Using the unnamed code at the PBE+SOC level, the mean nearest-neighbour distances were worked out for 7 crystals that contain oxygen, as the table shows. The mean atomic mass in the table was not a result of the calculations. It followed directly from the chemical formula.

| crystal | structure | mean atomic mass (u) | mean nearest-neighbour distance (Å) |
|---|---|---|---|
| In2Si2O7 | Fd-3m | 36.2 | 1.8848 |
| In2Ge2O7 | Fd-3m | 44.3 | 1.9743 |
| TiSn3O8 | I-42m | 44.3 | 1.9737 |
| In2Sn2O7 | Fd-3m | 52.6 | 2.1137 |
| Hf3TiO8 | I-42m | 59.3 | 1.9830 |
| LaAgO2 | R-3m | 69.7 | 2.1516 |
| YbO | rock salt | 94.5 | 2.4022 |

The mean nearest-neighbour distance ranged from 1.8848 Å for In2Si2O7 to 2.4022 Å for YbO. Broadly, the crystals with the larger mean nearest-neighbour distances were also those with the higher mean atomic masses. One exception was In2Sn2O7 compared with Hf3TiO8. Its mean nearest-neighbour distance was larger, at 2.1137 Å versus 1.9830 Å, but its mean atomic mass, at 52.6 u, was lower than the 59.3 u of Hf3TiO8. Where only one element changed, moving down its group, the mean nearest-neighbour distance went up steadily: In2Si2O7 1.8848 Å, In2Ge2O7 1.9743 Å, In2Sn2O7 2.1137 Å.